Values of minimum direct gaps were computed with HSE06@PBE in GPAW for 12 crystals that contain selenium. They are listed below. Structural relaxation had been carried out beforehand with LDA. The mean atomic mass depends only on the formula and is therefore not a calculated result.

```
crystal              mean atomic mass (u)  minimum direct gap (eV)
Al2GaInSe6 (R3)                     71.23                     1.29
ZrHfSe4 (P-4m2)                     97.60                     1.17
Ge2SnTe2Se (P3m1)                   99.69                     0.46
K2Se (antifluorite)                 52.39                     3.41
K2Se (P6_3/mmc)                     52.39                     2.97
CdPbTeSe (P3m1)                    131.55                     1.48
Pb2SeS (R-3m)                      131.36                     0.48
MgPbTeSe (P3m1)                    109.52                     1.85
Zn2SeS (P3m1)                       60.45                     2.79
Cd8SeS7 (P3m1)                      75.17                     1.73
MgZnSeS (P3m1)                      50.18                     3.15
BiSeCl (Pnma)                      107.80                     2.26
```

A higher mean atomic mass usually goes together with a smaller minimum direct gap in this table. One exception is CdPbTeSe. Its mean atomic mass is higher than that of Ge2SnTe2Se (131.55 u against 99.69 u), but its minimum direct gap, 1.48 eV, is larger than that of Ge2SnTe2Se, 0.46 eV. The minimum direct gap ranges from 0.46 eV for Ge2SnTe2Se to 3.41 eV for K2Se (antifluorite).